## Comparing point defects in crystals that contain silicon by defect formation energy, maximum gap near the Fermi level and maximum shift of a host atom

Here we look at 11 point defects in crystals that contain silicon. For each one, the table gives the defect formation energy, maximum gap near the Fermi level and maximum shift of a host atom as calculated with r2SCAN using VASP.

\begin{tabular}{lrrrrr}
\hline
crystal & crystal structure & defect & defect formation energy (eV) & max. gap near the Fermi level (eV) & max. shift of a host atom (Å) \\
\hline
TiSiO4 & F-43m & Si-on-Ti antisite, cell of 24 atoms & 1.2 & 4.09 & 0.160 \\
Mg4SiGeO8 & P3m1 & O vacancy (site 1 of 4), cell of 27 atoms & 4.4 & 3.92 & 0.216 \\
Si5GeSn2 & Cmm2 & Ge-on-Sn antisite, cell of 32 atoms & -0.3 & 0.41 & 0.137 \\
SiGeO4 & C222\_1 & Si vacancy, cell of 23 atoms & 15.5 & 2.23 & 0.605 \\
TiSiC2 & P3m1 & C vacancy (site 2 of 6), cell of 35 atoms & 1.5 & 0.60 & 0.075 \\
ZnSiO3 & R32 & O vacancy (2-fold site), cell of 39 atoms & 6.5 & 2.60 & 0.281 \\
Si5SnC6 & C2 & C-on-Si antisite (site 1 of 3), cell of 36 atoms & 4.4 & 1.72 & 0.212 \\
MgSiN2 & Pna2\_1 & Si-on-Mg antisite, cell of 32 atoms & 4.8 & 2.56 & 0.776 \\
MgSiP2O8 & Amm2 & O interstitial, cell of 25 atoms & 3.1 & 3.04 & 0.225 \\
Ti5SiN8 & I-4 & Si-on-Ti antisite (site 1 of 2), cell of 28 atoms & 0.7 & 1.40 & 0.155 \\
SiC & wurtzite & C-on-Si antisite, cell of 36 atoms & 3.2 & 2.57 & 0.193 \\
\hline
\end{tabular}

As a general pattern, the maximum shift of a host atom tends to be larger where the defect formation energy is higher. Some crystals may not follow it. Not every pair follows it. Compare the C vacancy in TiSiC2 and the Si-on-Ti antisite in Ti5SiN8: the defect formation energy of the C vacancy in TiSiC2 is 1.5 eV, that of the Si-on-Ti antisite in Ti5SiN8 is 0.7 eV, but for the maximum shift of a host atom we find 0.075 Å for the C vacancy in TiSiC2 and 0.155 Å for the Si-on-Ti antisite in Ti5SiN8, so the maximum shift of a host atom of the C vacancy in TiSiC2 is smaller. The highest defect formation energy belongs to the Si vacancy in SiGeO4, at 15.5 eV. At the other end sits the Ge-on-Sn antisite in Si5GeSn2, whose defect formation energy of −0.3 eV is the lowest in the table.